How crystals of space group P4_2/mnm that contain fluorine differ in lattice parameters a

None of the values below were measured. The lattice parameters a of these 8 crystals of space group P4_2/mnm that contain fluorine were calculated with r2SCAN in the unnamed code. The mean atomic mass is not a result of the calculations. It follows directly from the chemical formula.

\begin{tabular}{lrr}
\hline
crystal & a (Å) & mean atomic mass (u) \\
\hline
CdF2 & 5.103 & 50.14 \\
ZnF2 & 4.703 & 34.46 \\
CoF2 & 4.663 & 32.31 \\
NiF2 & 4.649 & 32.23 \\
FeF2 & 4.653 & 31.28 \\
MnF2 & 4.867 & 30.98 \\
MgF2 & 4.622 & 20.77 \\
Li2TiF6 & 4.623 & 19.53 \\
\hline
\end{tabular}

- Looking at lattice parameter a alone, CdF2 leads with 5.103 Å, and MgF2 trails with 4.622 Å.
- As a rule, lattice parameter a and mean atomic mass rise together in this table.
- The tendency has exceptions, among them MnF2 and CoF2. Although the lattice parameter a of MnF2 is larger, at 4.867 Å against 4.663 Å, its mean atomic mass is lower: 30.98 u against 32.31 u.